### Calculated surface energy and mean nearest-neighbour distance of films with (101) faces

For 18 films with (101) faces we calculated the surface energy and mean nearest-neighbour distance with PET-OMat-S, using UPET. The results are collected in the table below.

| crystal | crystal structure | film | surface energy (J/m²) | mean nearest-neighbour distance (Å) |
|---|---|---|---|---|
| Cs2SnI4Br2(101) | I4/mmm | 13.6 Å | 0.025 | 3.032 |
| Th2Cu(101) | I4/mcm | 11.1 Å | 1.055 | 2.914 |
| RuSn2(101) | I4/mcm | 4.2 Å | 0.846 | 2.679 |
| MoGe2(101) | I4/mmm | 12.4 Å | 1.457 | 2.667 |
| TiTa4Mo5(101) | P4/mmm | 9.4 Å | 2.884 | 2.642 |
| Nb8Ru(101) | I4/mmm | 6.1 Å | 2.403 | 2.638 |
| AlPt(101) | P4/mmm | 12.8 Å | 1.004 | 2.619 |
| CoPt(101) | P4/mmm | 13.1 Å | 1.702 | 2.588 |
| LaMn2Si2(101) | I4/mmm | 11.1 Å | 1.608 | 2.487 |
| CaFe2As2(101) | I4/mmm | 11.0 Å | 1.048 | 2.461 |
| LaCo2As2(101) | I4/mmm | 7.5 Å | 0.877 | 2.442 |
| LaFe2P2(101) | I4/mmm | 3.6 Å | 1.470 | 2.362 |
| EuCo2Si2(101) | I4/mmm | 3.6 Å | 1.682 | 2.346 |
| NiRuSi4(101) | P4/mmm | 6.4 Å | 1.119 | 2.332 |
| PtS(101) | P4_2/mmc | 6.0 Å | 0.613 | 2.275 |
| Co2B(101) | I4/mcm | 6.4 Å | 2.666 | 2.037 |
| GdNbO4(101) | I4_1/a | 14.2 Å | 0.928 | 1.963 |
| CuO(101) | P4_2/mmc | 5.1 Å | 0.549 | 1.856 |

We find no evident correlation between the surface energy and the mean nearest-neighbour distance across these crystals. The largest mean nearest-neighbour distance in the table is that of Cs2SnI4Br2(101) (3.032 Å), and the smallest is that of CuO(101) (1.856 Å).